### Formation energy, mean nearest-neighbour distance, band gap and density of crystals that contain lead, calculated values

The table lists the formation energy, mean nearest-neighbour distance, band gap and density of 11 crystals that contain lead, calculated with r2SCAN in GPAW.

\begin{tabular}{lrrrrr}
\hline
crystal & structure & formation energy (eV/atom) & mean nearest-neighbour distance (Å) & band gap (eV) & density (g/cm³) \\
\hline
NbPbNO2 & P4/mmm & -1.60 & 2.1851 & 0.21 & 8.64 \\
Si2Ge3SnPbC & Pm & 0.31 & 2.2412 & 0.00 & 5.59 \\
HfPbSO2 & P4/mmm & -2.18 & 2.3316 & 1.76 & 8.56 \\
Si5Ge6Pb & Cm & 0.10 & 2.4224 & 0.22 & 4.75 \\
Nb2Ge3Pb4C3 & P3m1 & 0.65 & 2.4468 & 0.00 & 7.91 \\
Si5Sn2Pb & Cmm2 & 0.22 & 2.4912 & 0.00 & 4.75 \\
Rb2PbCl6 & Fm-3m & -1.58 & 2.7775 & 1.62 & 3.64 \\
CaPb2P2 & P-3m1 & -0.63 & 2.7990 & 0.28 & 6.12 \\
MgPb3S4 & Pm-3m & -0.82 & 2.9171 & 0.29 & 6.47 \\
CdPbTe2 & I4/mcm & -0.38 & 3.0215 & 0.46 & 7.86 \\
CsPbBr3 & Pnma & -1.62 & 3.1148 & 3.25 & 5.01 \\
\hline
\end{tabular}

Among the crystals listed, Nb2Ge3Pb4C3 has the highest formation energy (0.65 eV/atom) and HfPbSO2 the lowest (−2.18 eV/atom). As a rule, though not without exception, the crystals with a higher formation energy show a smaller band gap. The tendency does not hold for CdPbTe2 compared with NbPbNO2. Although the formation energy of CdPbTe2 is higher, −0.38 eV/atom as opposed to −1.60 eV/atom, its band gap of 0.46 eV is larger than the 0.21 eV of NbPbNO2. Although their formation energy is almost equal, at −1.60 eV/atom for NbPbNO2 and −1.58 eV/atom for Rb2PbCl6, the two differ markedly in band gap: 0.21 eV against 1.62 eV.